I calculated the density and mean nearest-neighbour distance of 14 crystals of three elements with r2SCAN in VASP and list the results in the table below. The mean atomic mass in the table is not a result of the calculations but follows directly from each formula.

| crystal | structure | density (g/cm³) | mean atomic mass (u) | mean nearest-neighbour distance (Å) |
|---|---|---|---|---|
| TiSiO4 | Cmc2_1 | 1.888 | 23.32 | 1.6489 |
| MgGa2O4 | I4/mmm | 5.170 | 32.54 | 1.8059 |
| Pb2TeO5 | C2/m | 7.347 | 77.75 | 2.0122 |
| Zn3SO2 | Cmc2_1 | 5.138 | 43.37 | 2.0423 |
| Si6GeC | R3 | 3.269 | 31.64 | 2.1336 |
| ZrTi3N4 | R-3m | 5.940 | 36.36 | 2.1489 |
| TaNb3C4 | Pmmm | 9.386 | 63.46 | 2.2281 |
| Ag3PS3 | R3c | 5.057 | 64.39 | 2.2668 |
| YSc2N3 | P4/mmm | 4.840 | 36.81 | 2.2674 |
| Ag3SI | R3 | 6.796 | 96.51 | 2.6394 |
| Cd3Se2S | Immm | 6.592 | 87.87 | 2.7755 |
| HfPdGe2 | P4/mmm | 10.759 | 107.54 | 2.8160 |
| YAuSn | half-Heusler | 8.939 | 134.86 | 2.9007 |
| K2SnI6 | Fm-3m | 4.053 | 106.48 | 3.1464 |

A higher mean atomic mass mostly goes along with a larger mean nearest-neighbour distance in this set. An exception is found for Pb2TeO5 and YSc2N3: the mean atomic mass of Pb2TeO5 is higher (77.75 u against 36.81 u), yet its mean nearest-neighbour distance is smaller (2.0122 Å against 2.2674 Å).